# Table of net spin moment per atom and Fermi velocity for crystals of three elements

The table covers 8 crystals of three elements. Each row gives the net spin moment per atom and Fermi velocity as calculated with PW91 in PySCF. These runs start from structures that had already been relaxed with PBE.

| crystal | structure | net moment per atom (μB) | mean Fermi velocity (×10⁵ m/s) |
|---|---|---|---|
| LiNdHg2 | Heusler | 1.02 | 1.0 |
| MnFe2Si | Heusler | 0.75 | 1.3 |
| LiSmHg2 | Heusler | 1.63 | 1.4 |
| CrWSb2 | P-3m1 | 0.94 | 2.6 |
| MnNi2Si | Heusler | 0.98 | 4.2 |
| MnCo2Si | Heusler | 1.25 | 5.1 |
| LiGdHg2 | Heusler | 1.86 | 5.8 |
| LiErHg2 | Heusler | 0.81 | 6.5 |

There is no clear trend between the net spin moment per atom and the Fermi velocity here. LiNdHg2 sits at the low end with a Fermi velocity of 1.0 ×10⁵ m/s, and LiErHg2 at the high end with 6.5 ×10⁵ m/s.